The table below lists the mean nearest-neighbour distance and Young's modulus of 12 crystals that contain nickel, calculated with LDA in GPAW.

| crystal | structure | mean nearest-neighbour distance (Å) | Young's modulus (GPa) |
|---|---|---|---|
| TiNiSi | half-Heusler | 2.368 | 266.06 |
| HfNiSi | half-Heusler | 2.459 | 250.42 |
| Ga2NiRu | P4/mmm | 2.517 | 230.75 |
| AlNi | CsCl type | 2.455 | 216.16 |
| Al2NiCu | P4/mmm | 2.489 | 190.48 |
| Al2NiCu | Heusler | 2.489 | 184.92 |
| NiCu2Hg | P4/mmm | 2.599 | 165.23 |
| NiSi2 | fluorite | 2.320 | 148.27 |
| NiAs2 | C2/c | 2.263 | 138.10 |
| RbNiF3 | cubic perovskite | 2.143 | 133.57 |
| MgNiP | half-Heusler | 2.378 | 122.50 |
| TiNi2Sn | Heusler | 2.586 | 119.65 |

Of the crystals listed, TiNiSi has the highest Young's modulus, at 266.06 GPa, and TiNi2Sn has the lowest, at 119.65 GPa. Knowing the mean nearest-neighbour distance of a crystal in this table gives little indication of its Young's modulus.